The substitution energy, distance to the site's neighbours, change in volume per atom and density of states near the Fermi level tabulated here were calculated for 13 niobium-doped crystals. The calculations used HSE06 and were run in the unnamed plane-wave code.

```
crystal   crystal structure                      defect  substitution energy (eV)  mean distance to neighbours (Å)  change in volume (%)  DOS within 0.4 eV of the Fermi level (states/eV per atom)
VIr3             Cu3Au type  Nb-doped, cell of 32 atoms                     -0.57                            2.719                  0.96                                                      0.341
ZrPdAs                P-62m  Nb-doped, cell of 27 atoms                      1.45                            2.944                 -0.84                                                      0.453
Ti2Sn              P6_3/mmc  Nb-doped, cell of 36 atoms                      0.14                            3.017                  0.29                                                      0.514
Pd                      fcc  Nb-doped, cell of 27 atoms                     -3.93                            2.725                  0.37                                                      1.094
VO2                    Pnma  Nb-doped, cell of 24 atoms                     -1.23                            1.983                  3.74                                                      0.002
Ir                      fcc  Nb-doped, cell of 36 atoms                     -2.53                            2.709                  0.58                                                      0.682
ZrB2                 P6/mmm  Nb-doped, cell of 24 atoms                      0.89                            2.505                 -1.45                                                      0.128
ZrHfSbAs             P6_3mc  Nb-doped, cell of 32 atoms                      1.56                            2.769                 -0.74                                                      0.234
VIr                  P4/mmm  Nb-doped, cell of 32 atoms                     -0.21                            2.752                  1.21                                                      0.711
TiIr3            Cu3Au type  Nb-doped, cell of 32 atoms                      0.12                            2.724                  0.46                                                      0.486
Sc2C              CdI2 type  Nb-doped, cell of 27 atoms                      0.43                            2.107                 -1.73                                                      0.576
HfSi2                  Cmcm  Nb-doped, cell of 30 atoms                      0.58                            2.747                 -0.95                                                      0.242
ZrHf2C2                R-3m  Nb-doped, cell of 35 atoms                      0.37                            2.322                 -1.04                                                      0.382
```

On balance, a larger change in volume per atom goes with a lower substitution energy in this set. An exception is Nb-doped ZrHfSbAs compared with Nb-doped Sc2C: although the change in volume per atom of Nb-doped ZrHfSbAs is larger (-0.74 % against -1.73 %), its substitution energy is higher (1.56 eV against 0.43 eV). In the same way, although the change in volume per atom of Nb-doped VIr (1.21 %) is larger than that of Nb-doped Pd (0.37 %), the substitution energy of Nb-doped VIr (-0.21 eV) is higher than that of Nb-doped Pd (-3.93 eV). At 1.56 eV, the substitution energy of Nb-doped ZrHfSbAs exceeds that of every other entry, and at -3.93 eV, the substitution energy of Nb-doped Pd is below all the rest. Splitting the table, the 4 entries that contain zirconium average 1.07 eV in substitution energy, compared with -0.80 eV for the others. The defects considered carry no charge. Their energies assume that atoms are exchanged with the pure elements.